The table lists the change in volume per atom and gap between filled and empty levels of 7 point defects in crystals that contain hafnium. All values were calculated with r2SCAN in the unnamed code.

| crystal | crystal structure | defect | change in volume (%) | gap between filled and empty levels (eV) |
|---|---|---|---|---|
| SrHfO3 | Pnma | 25% Ta | -1.1 | 0.0 |
| HfSiSe | P4/nmm | C-doped, −1% biaxial strain in the (001) plane, cell of 48 atoms | -1.7 | 0.0 |
| ZrHfO4 | I-4m2 | 20% Y | 2.1 | 0.0 |
| ZrHf2Ni4Sb4 | I-42m | Rh-doped, cell of 44 atoms | 0.8 | 0.0 |
| HfSiO4 | I4_1/amd | 25% Re | 4.9 | 1.1 |
| Hf2SiSnO8 | I-4m2 | Ge-doped, cell of 48 atoms | 0.8 | 4.1 |
| HfO2 | Pbca | 6.25% Zr | 0.1 | 4.5 |

HfSiO4 with 25% Re has the largest change in volume per atom in the table, 4.9 %. The smallest change in volume per atom belongs to C-doped HfSiSe, with -1.7 %. Is the change in volume per atom related to the gap between filled and empty levels here? The table shows no clear link.